# Ionisation energy, band gap and electron affinity for a set of films that contain oxygen

Calculations with B3LYP, carried out in the unnamed code, provide the ionisation energy, band gap and electron affinity of the 6 films that contain oxygen listed in the table below. The calculations were performed on crystal structures that had first been relaxed with PBE.

```
crystal       crystal structure    film  ionisation energy (eV)  band gap (eV)  electron affinity (eV)
CO2(001)               P4_12_12  16.9 Å                  10.711          7.952                     2.8
TiO2(001)                  Pnma  18.1 Å                   7.738          4.260                     3.5
Zr3HfO8(010)               Immm  10.4 Å                   8.172          4.394                     3.8
TaAlN2O(010)                 Cc   6.1 Å                   5.857          2.593                     3.3
V2Cd2O7(110)               C2/m  11.1 Å                   8.422          4.403                     4.0
HfTiO4(100)                C2/m  12.2 Å                   6.797          3.986                     2.8
```

In this set of crystals, the sequence by band gap and the sequence by ionisation energy are the same throughout.